### Calculated lattice parameter b, formation energy and mean nearest-neighbour distance for crystals of space group Cmmm that contain platinum

With LDA in VASP, we calculate the lattice parameter b, formation energy and mean nearest-neighbour distance of 7 crystals of space group Cmmm that contain platinum and list them below. The mean atomic mass does not come from the calculations. It follows from the formula.

\begin{tabular}{lrrrr}
\hline
crystal & b (Å) & formation energy (eV/atom) & mean atomic mass (u) & mean nearest-neighbour distance (Å) \\
\hline
Ag3Pt & 7.82 & -0.0107 & 130 & 2.796 \\
MnFeNiPt & 10.06 & -0.0442 & 91 & 2.356 \\
Ni2Pt & 10.92 & -0.0576 & 104 & 2.508 \\
Mn2FePt3 & 11.30 & -0.0904 & 125 & 2.614 \\
YNi2Pt3 & 9.02 & -0.6163 & 132 & 2.567 \\
YNiPt4 & 8.60 & -0.6637 & 155 & 2.603 \\
Al4Ni3Pt & 11.54 & -0.7738 & 60 & 2.483 \\
\hline
\end{tabular}

- The lattice parameter b is largest for Al4Ni3Pt and smallest for Ag3Pt: 11.54 Å against 7.82 Å.
- Where the lattice parameter b is larger, the mean atomic mass tends to be lower.
- The tendency fails for Mn2FePt3 against MnFeNiPt: the lattice parameter b of Mn2FePt3 is larger (11.30 Å versus 10.06 Å), and still its mean atomic mass is higher (125 u versus 91 u).